**Values of longitudinal speed of sound, volume per atom and shear modulus in crystals of space group Fmmm**

We computed the longitudinal speed of sound, volume per atom and shear modulus of 19 crystals of space group Fmmm at the PET-MAD-S 1.6 level in UPET 0.3.1, and the table gathers the values. Unlike the calculated values, the mean atomic mass comes from the formula rather than from the calculations.

| crystal | mean atomic mass (u) | longitudinal speed of sound (km/s) | volume per atom (Å³) | shear modulus (GPa) |
|---|---|---|---|---|
| Sc2AlIn3N6 | 45 | 7.566 | 11.502 | 129 |
| Ti8Si7Ge | 41 | 6.585 | 14.690 | 51 |
| VW2Si4Ge2 | 75 | 6.542 | 13.651 | 156 |
| W2S3O3 | 64 | 6.489 | 18.812 | 60 |
| Nb2F | 68 | 5.830 | 15.926 | 65 |
| AgSi4 | 44 | 5.571 | 17.861 | 26 |
| NbMo4 | 95 | 5.370 | 16.190 | 87 |
| WMo6 | 109 | 5.316 | 15.842 | 104 |
| NbMo2 | 95 | 5.238 | 16.445 | 77 |
| WMo2 | 125 | 5.066 | 15.873 | 107 |
| NbW2Mo2 | 130 | 4.839 | 16.301 | 94 |
| TaMo2 | 124 | 4.781 | 16.400 | 86 |
| Nb2W3 | 147 | 4.468 | 16.733 | 82 |
| Hf2Te2HF3 | 84 | 4.385 | 23.440 | 36 |
| Nb3W2 | 129 | 4.265 | 17.264 | 57 |
| Hf2Te2H3F | 79 | 3.978 | 22.086 | 27 |
| Ta2Mo | 153 | 3.933 | 17.216 | 57 |
| Cs2Pd2PtS4 | 89 | 2.683 | 27.207 | 10 |
| Cs2Pt3S4 | 109 | 2.527 | 27.561 | 11 |

Of all the entries, VW2Si4Ge2 reaches the highest shear modulus (156 GPa), while Cs2Pd2PtS4 has the lowest shear modulus (10 GPa). On the whole, the volume per atom falls as the shear modulus rises. TaMo2 and Ti8Si7Ge run against this pattern. TaMo2 has the higher shear modulus (86 GPa vs. 51 GPa), and still its volume per atom, 16.400 Å³, is larger than the 14.690 Å³ found for Ti8Si7Ge. Splitting the table, we find a mean shear modulus of 27 GPa for the 3 crystals that contain sulfur and of 78 GPa for all others.